Calculations with PBEsol in the unnamed plane-wave code gave the lattice parameter b and lattice parameter a of 6 crystals of space group Pmm2 that contain iodine. The table shows the results.

| crystal | b (Å) | a (Å) |
|---|---|---|
| Cs2Pb2IBr2Cl3 | 6.085 | 5.58 |
| CsRbPb2IBr2Cl3 | 6.091 | 5.56 |
| Rb2Pb2IBr2Cl3 | 6.083 | 5.56 |
| SrCaAsI | 4.903 | 4.83 |
| SrCaPI | 4.772 | 4.67 |
| CaTiAsI | 4.916 | 4.36 |

Crystals with a larger lattice parameter a mostly have a larger lattice parameter b as well. An exception is Cs2Pb2IBr2Cl3. Its lattice parameter a of 5.58 Å is larger than the 5.56 Å of CsRbPb2IBr2Cl3. Its lattice parameter b of 6.085 Å is smaller than the 6.091 Å of CsRbPb2IBr2Cl3. Of all crystals here, Cs2Pb2IBr2Cl3 has the largest lattice parameter a, with 5.58 Å. At the other end is CaTiAsI, with 4.36 Å. The mean lattice parameter a is 5.57 Å for the 3 crystals that contain lead. It is 4.62 Å for the remaining ones.